Calculated maximum instantaneous d-shell moment and Sommerfeld coefficient for crystals that contain tungsten

Listed are 13 crystals that contain tungsten with their maximum instantaneous d-shell moment and Sommerfeld coefficient, as calculated with PBEsol+DMFT in w2dynamics. All structures had been relaxed with r2SCAN before these calculations. DMFT describes the paramagnet at 600 K.

```
crystal,structure,max. instantaneous moment of a d shell (μB),Sommerfeld coefficient γ (mJ/(K²·mol of atoms))
MnW3B8,Pm,2.302,1.56
VWSi2Ge2,Amm2,1.840,0.94
VWC2,P4/mmm,1.789,1.48
VWBC,Amm2,1.766,1.47
TaWMoP3,R3,1.733,1.21
W3Mo,Fm-3m,1.712,1.23
Ta2W4Mo,R-3m,1.706,0.95
TaNbW2,Heusler,1.700,1.62
TiTaAlW,P4mm,1.606,1.57
TiTaW2,Heusler,1.585,2.84
ZrNb2WN4,P3m1,1.576,1.49
TiW2CN2,Amm2,1.481,0.10
TiW2CN2,Cm,1.451,0.18
```

No clear link between the maximum instantaneous d-shell moment and the Sommerfeld coefficient appears here. The mean maximum instantaneous d-shell moment is 1.503 μB for the 3 crystals that contain nitrogen and 1.774 μB for the remainder.

The maximum instantaneous d-shell moment is largest for MnW3B8, at 2.302 μB, and smallest for TiW2CN2 (Cm), at 1.451 μB. For TiTaAlW and TiTaW2, the maximum instantaneous d-shell moment is nearly equal (1.606 μB, 1.585 μB), whereas the Sommerfeld coefficient is clearly not (1.57 mJ/(K²·mol of atoms), 2.84 mJ/(K²·mol of atoms)).